For 12 crystals of space group I4_1/amd, the volume per atom and maximum zone-centre phonon frequency without LO shift given below were computed with SevenNet at the SevenNet-l3i5 level. The mean atomic mass is not a computed quantity but follows directly from the chemical formula.

```
crystal  mean atomic mass (u)  volume per atom (Å³)  max. phonon at Γ, no LO shift (cm⁻¹)
HfSiO4                  45.10                  11.0                                965.71
TaBO4                   42.63                   9.1                                952.42
NbBO4                   27.95                   9.2                                919.12
BSbO4                   32.76                   9.3                                915.09
Cu2SiO4                 31.31                  11.1                                832.36
HfO2                    70.16                  14.2                                616.88
Cu2PbO2                 73.26                  15.7                                591.20
TiO2                    26.62                  11.7                                559.40
YInN2                   57.94                  14.0                                489.07
HfS2                    80.87                  24.0                                321.97
LiInS2                  46.47                  19.4                                283.76
HfSe2                  112.14                  26.9                                188.02
```

Among the crystals considered, HfSiO4 has the highest maximum zone-centre phonon frequency without LO shift (965.71 cm⁻¹), while HfSe2 has the lowest (188.02 cm⁻¹). The volume per atom generally runs counter to the maximum zone-centre phonon frequency without LO shift, being smaller in crystals whose maximum zone-centre phonon frequency without LO shift is higher.

One departure from the trend concerns HfSiO4 and NbBO4: the maximum zone-centre phonon frequency without LO shift of HfSiO4 is higher (965.71 cm⁻¹ versus 919.12 cm⁻¹), yet its volume per atom (11.0 Å³) is larger than that of NbBO4 (9.2 Å³). The 8 crystals that contain oxygen have a mean maximum zone-centre phonon frequency without LO shift of 794.02 cm⁻¹, compared with 320.70 cm⁻¹ for the remaining entries.